# Fermi velocity and density of states near the Fermi level of crystals of space group Cmcm

This table gives calculated values of Fermi velocity and density of states near the Fermi level for 11 crystals of space group Cmcm. The calculations were done with PBE in Quantum ESPRESSO. The crystal structures used here had already been relaxed with PBEsol, which is a different method. Only the mean atomic mass column was not calculated in this way: it is taken from the formula.

| crystal | mean Fermi velocity (×10⁵ m/s) | mean atomic mass (u) | DOS within 0.2 eV of the Fermi level (states/eV per atom) |
|---|---|---|---|
| LaAu | 4.4 | 168 | 0.726 |
| YSi | 4.3 | 58 | 0.529 |
| ScSi | 4.3 | 37 | 0.518 |
| CaSi | 3.7 | 34 | 0.451 |
| MoB | 5.9 | 53 | 0.444 |
| NiP | 6.4 | 45 | 0.428 |
| AlNi | 6.1 | 43 | 0.420 |
| SrSi | 3.8 | 58 | 0.373 |
| BaSi | 3.3 | 83 | 0.330 |
| AlSb | 8.5 | 74 | 0.323 |
| NiB | 4.8 | 35 | 0.285 |

In this table, the Fermi velocity and the density of states near the Fermi level show no clear relation to each other. If we pick out the 5 crystals that contain silicon, their average Fermi velocity is 3.9 ×10⁵ m/s. For the others, it is 6.0 ×10⁵ m/s. The series CaSi 3.7 ×10⁵ m/s, SrSi 3.8 ×10⁵ m/s, BaSi 3.3 ×10⁵ m/s changes just one element, going down a group of the periodic table. The Fermi velocity, however, goes up at some steps and down at others. The Fermi velocity ranges from 3.3 ×10⁵ m/s for BaSi up to 8.5 ×10⁵ m/s for AlSb.